This table holds calculated band gaps for 18 crystals that contain oxygen, obtained with LDA (VWN) in FLEUR MaX-R8.1. The geometries used here came from an earlier relaxation with r2SCAN. The mean atomic mass needed no calculation beyond the formula.

```
crystal            structure  band gap (eV)  mean atomic mass (u)
SiO2                  rutile            5.5                    20
CaMgO2                  Pmmn            4.2                    24
Ga2O3                   R-3c            2.8                    37
AlInO3                   R-3            2.6                    38
Sr2SiO4               I4/mmm            4.0                    38
ZnO                 wurtzite            0.7                    41
ZrO2                fluorite            3.2                    41
ScAlSb2O6                R3m            3.2                    41
CaTi2PbO6               P4mm            2.0                    44
SnO2                    Pbcn            1.3                    50
BaSrHfTiO6             F-43m            2.4                    55
SrCdO2                P4/mmm            0.0                    58
Ba2YSbO6               Fm-3m            3.9                    58
TaAgO3      cubic perovskite            1.5                    67
ZrSnPb2O6               I4/m            2.3                    72
NbSnPb2O6               P4mm            0.0                    72
IrO2                  rutile            0.0                    75
BaO                rock salt            1.9                    77
```

As a tendency, crystals with a larger band gap showed a lower mean atomic mass. This did not hold for Ba2YSbO6 and ZnO. Ba2YSbO6 had a larger band gap (3.9 eV, against 0.7 eV for ZnO), and yet its mean atomic mass was higher: 58 u against 41 u.